Computed band gaps for crystals with the zinc-blende structure

Here are the calculated band gaps of 13 crystals with the zinc-blende structure. Method: LAK, run in VASP 6.6.1. The structures were relaxed beforehand with PBEsol. The mean atomic mass is not a calculated result. It follows from the formula.

```
crystal	band gap (eV)	mean atomic mass (u)
TiC	0.859	30
AlN	4.373	20
AlAs	2.161	51
HfN	0.000	96
WN	0.000	99
ZnS	3.319	49
CoGe	0.000	66
GaAs	1.448	72
GaSb	0.721	96
FeTe	0.000	92
AlP	2.374	29
BP	1.751	21
GeC	2.377	42
```

Down the group, the band gap falls at each step: AlN 4.373 eV, AlP 2.374 eV, AlAs 2.161 eV. Crystals with a higher mean atomic mass mostly have a smaller band gap. ZnS and BP break the trend. With 49 u, the mean atomic mass of ZnS is higher than the 21 u of BP. The band gap of ZnS is larger, though: 3.319 eV against 1.751 eV.